Results for crystals with the zinc-blende structure: refractive index, lattice parameter a and minimum direct gap

The table lists the refractive index, lattice parameter a and minimum direct gap of 9 crystals with the zinc-blende structure, calculated with r2SCAN+D3(BJ)-ATM in the unnamed plane-wave code.

```
crystal,long-wavelength refractive index,a (Å),minimum direct gap (eV)
BSb,3.28,5.23,2.9
GaP,3.05,5.43,2.5
BAs,3.05,4.77,3.4
BP,2.96,4.52,3.6
ZnTe,2.80,6.09,1.9
AlP,2.70,5.46,4.0
ZnSe,2.53,5.64,1.9
ZnS,2.33,5.37,2.8
BN,2.11,3.60,9.6
```

Crystals with a larger minimum direct gap mostly have a smaller lattice parameter a. Counter to this tendency, the lattice parameter a of AlP (5.46 Å) is larger than that of BSb (5.23 Å), even though the minimum direct gap of AlP is larger (4.0 eV vs 2.9 eV). In the series BN 3.60 Å, BP 4.52 Å, BAs 4.77 Å, BSb 5.23 Å, one element moves down its group from entry to entry, and the lattice parameter a increases every time. Among the 4 crystals that contain boron, the mean lattice parameter a is 4.53 Å, against 5.60 Å for all other entries. BN marks the lower end of the lattice parameter a values with 3.60 Å, and ZnTe the upper end with 6.09 Å.